Listed below are 9 crystals of space group R3m that contain nitrogen together with their Fermi velocity and density of states near the Fermi level. These quantities were computed with LDA, and the calculations were run in SIESTA 5.4.2. The mean atomic mass given in the table is not a result of the calculations. It follows directly from the chemical formula.

```
crystal	mean Fermi velocity (×10⁵ m/s)	DOS within 0.2 eV of the Fermi level (states/eV per atom)	mean atomic mass (u)
ZrTiN2	4.40	0.4	41.8
TiVCN	4.55	0.4	31.2
In2AsN	3.90	0.2	79.6
TiNbCN	6.51	0.3	41.7
TiNbN2	4.23	0.5	42.2
GaInAsN	4.53	0.3	68.4
VWN	3.52	0.6	82.9
TiRuCN	2.30	0.7	43.7
InAuIN	2.97	0.4	113.2
```

The highest Fermi velocity in the table belongs to TiNbCN, with 6.51 ×10⁵ m/s. The lowest Fermi velocity is that of TiRuCN, with 2.30 ×10⁵ m/s. The table shows a tendency for the Fermi velocity to decrease as the mean atomic mass increases, such that crystals with a higher mean atomic mass mostly have a lower Fermi velocity. A counterexample is provided by In2AsN and TiRuCN. With a mean atomic mass of 79.6 u, In2AsN exceeds the 43.7 u of TiRuCN in this respect, yet its Fermi velocity is higher: 3.90 ×10⁵ m/s, as opposed to 2.30 ×10⁵ m/s for TiRuCN. With mean atomic masses of 41.8 u and 41.7 u, ZrTiN2 and TiNbCN are nearly alike in this respect. Their Fermi velocities, however, are 4.40 ×10⁵ m/s and 6.51 ×10⁵ m/s respectively.